This table holds calculated net spin moment per atom, density of states near the Fermi level and degree of spin polarisation near the Fermi level for 13 crystals that contain manganese. The method was r2SCAN, run in VASP. Relaxation of the structures was done first, with PBE. The mean atomic mass is not a calculated result. It follows from the formula.

| crystal | mean atomic mass (u) | net moment per atom (μB) | DOS within 0.2 eV of the Fermi level (states/eV per atom) | degree of spin polarisation (%) |
|---|---|---|---|---|
| Mn2Fe3 (Immm) | 55 | 2.860 | 0.91 | 24 |
| MnNi2Pd (P4mm) | 70 | 1.442 | 0.82 | 65 |
| MnFe2Co (R3m) | 56 | 2.509 | 0.70 | 31 |
| MnFe4Ni3Pt2 (Pm) | 84 | 1.850 | 0.63 | 53 |
| Mn2Fe3CoNi4 (P4mm) | 57 | 1.956 | 0.61 | 46 |
| Mn6GaCdC2 (P4/mmm) | 54 | 1.780 | 0.56 | 28 |
| Mn6AlBSb (P-6) | 54 | 2.003 | 0.55 | 25 |
| MnSnS3 (R3) | 54 | 0.707 | 0.46 | 34 |
| MnAgP (P-62m) | 65 | 1.605 | 0.37 | 43 |
| Mn2Al4GaNi (Pmmm) | 43 | 0.706 | 0.36 | 8 |
| Mn2O3 (R-3c) | 32 | 1.600 | 0.35 | 100 |
| La2MnAlO6 (R-3) | 46 | 0.400 | 0.30 | 100 |
| MnB (Pnma) | 33 | 1.037 | 0.21 | 21 |

The net spin moment per atom tends to follow the density of states near the Fermi level. It is mostly larger where the density of states near the Fermi level is higher. MnNi2Pd and Mn6AlBSb break the tendency. With 0.82 states/eV per atom, the density of states near the Fermi level of MnNi2Pd is higher than the 0.55 states/eV per atom of Mn6AlBSb. Its net spin moment per atom, 1.442 μB, is smaller than the 2.003 μB of Mn6AlBSb. The tendency fails for MnSnS3 and Mn2O3 too. With 0.46 states/eV per atom against 0.35 states/eV per atom, MnSnS3 has the higher density of states near the Fermi level. Its net spin moment per atom, 0.707 μB, is smaller than the 1.600 μB found for Mn2O3.